## Results for crystals that contain titanium: density of states near the Fermi level, electron–phonon coupling constant, product of resistivity and mean free path and electron mean free path at 300 K

The table gives density of states near the Fermi level, electron–phonon coupling constant, product of resistivity and mean free path and electron mean free path at 300 K for 11 crystals that contain titanium, calculated with PBEsol in the unnamed code.

```
crystal   structure  DOS within 0.2 eV of the Fermi level (states/eV per atom)  electron–phonon coupling λ  resistivity × mean free path (×10⁻¹⁶ Ω m²)  electron mean free path at 300 K (nm)
Ti2TaC2N      P-3m1                                                      0.342                        0.54                                         8.5                                      6
Ti2RuMo     Heusler                                                      0.947                        0.45                                         5.9                                      7
Ti2CuMo     Heusler                                                      0.787                        0.33                                         9.0                                      6
TiAlRu2     Heusler                                                      0.878                        0.49                                         8.1                                      4
TiSiGe         F222                                                      0.364                        0.29                                        13.1                                     11
Ti2N       I4_1/amd                                                      0.411                        0.27                                        18.2                                      7
TiGa         P4/mmm                                                      0.699                        0.35                                         9.4                                      7
Ti3C2N       I4/mmm                                                      0.263                        0.38                                        11.6                                      9
TiW            Cmmm                                                      1.347                        0.87                                         5.0                                      3
HfTiSi4        F222                                                      0.338                        0.31                                        12.2                                     12
TiTaAl4        Amm2                                                      0.417                        0.30                                        13.7                                      9
```

Crystals with a larger product of resistivity and mean free path mostly have a smaller electron–phonon coupling constant. One exception: Ti2TaC2N has a larger product of resistivity and mean free path than Ti2RuMo, 8.5 ×10⁻¹⁶ Ω m² against 5.9 ×10⁻¹⁶ Ω m², but a larger electron–phonon coupling constant, 0.54 against 0.45. Of the crystals listed, Ti2N has the largest product of resistivity and mean free path (18.2 ×10⁻¹⁶ Ω m²). The smallest belongs to TiW (5.0 ×10⁻¹⁶ Ω m²).